# Density, formation energy and volume per atom of crystals that contain antimony

This entry covers 13 crystals that contain antimony. Their density, formation energy and volume per atom come from LDA calculations run in CP2K 2026.2. The column for the mean atomic mass is taken from the formula rather than from the calculations.

```
crystal          structure  density (g/cm³)  formation energy (eV/atom)  volume per atom (Å³)  mean atomic mass (u)
AlIn3Sb4             P-43m             5.52                       -0.13                 32.29                   107
SnBiSbTe4           P2_1/m             7.15                       -0.19                 31.84                   137
AlIn2Sb3             I-4m2             5.41                       -0.13                 31.83                   104
SnSb2Te2Se2            R3m             6.52                       -0.21                 28.22                   111
Ga5InSb5As            Pmm2             5.71                       -0.15                 27.79                    96
Mg2Sb         antifluorite             3.41                       -0.13                 27.67                    57
Mn2BiSbSe4I2            Cm             6.55                       -0.43                 25.63                   101
ZnSb                  Pbca             6.67                        0.00                 23.28                    94
Mg2SbS2           P6_3/mmc             3.45                       -0.52                 22.60                    47
AlSb                P4/mmm             5.73                        0.22                 21.56                    74
AlBSbAs                 Pm             4.85                        0.17                 20.05                    59
Sn2Sb2O5             P-3m1             6.74                       -0.92                 15.36                    62
AlB5Sb2N4               Cm             3.91                       -0.47                 13.46                    32
```

The volume per atom and the formation energy vary largely independently of each other across the table. Splitting the table helps here: 3 crystals contain tin, with a mean formation energy of -0.44 eV/atom, against -0.16 eV/atom for the others. The formation energy ranges from -0.92 eV/atom for Sn2Sb2O5 up to 0.22 eV/atom for AlSb.